Computed minimum optical phonon frequency, maximum zone-centre phonon frequency without LO shift, density and volume per atom for crystals of two elements

Let me start with what is in the table: 11 crystals of two elements and their minimum optical phonon frequency, maximum zone-centre phonon frequency without LO shift, density and volume per atom, each value from a SIESTA calculation with AM05.

| crystal | structure | min. optical phonon at Γ (cm⁻¹) | max. phonon at Γ, no LO shift (cm⁻¹) | density (g/cm³) | volume per atom (Å³) |
|---|---|---|---|---|---|
| LaBi3 | Cu3Au type | 74 | 103.46 | 10.27 | 30.96 |
| RuSe2 | Pa-3 | 135 | 283.86 | 8.13 | 17.63 |
| CaAl2 | I4/mmm | 179 | 274.27 | 2.43 | 21.44 |
| InF3 | R-3c | 89 | 560.77 | 5.02 | 14.20 |
| RuTe2 | Pa-3 | 100 | 236.96 | 8.98 | 21.97 |
| SiC | R-3m | 193 | 939.69 | 3.01 | 11.05 |
| InPd5 | P-62m | 86 | 212.98 | 11.71 | 15.28 |
| AlSb | Pa-3 | 53 | 300.04 | 4.60 | 26.82 |
| CoSi | P2_13 | 215 | 454.63 | 6.86 | 10.53 |
| Fe3Pt | Cu3Au type | 145 | 292.53 | 12.23 | 12.31 |
| Ni3Ge | Cu3Au type | 176 | 301.69 | 9.41 | 10.97 |

There's a trend here: go to a higher minimum optical phonon frequency and the volume per atom tends to be smaller. One exception is CaAl2 against InF3: CaAl2 has the higher minimum optical phonon frequency (179 cm⁻¹ against 89 cm⁻¹), yet its volume per atom is larger, 21.44 Å³ against 14.20 Å³. Nothing in the table has a volume per atom above that of LaBi3, 30.96 Å³, or below that of CoSi, 10.53 Å³.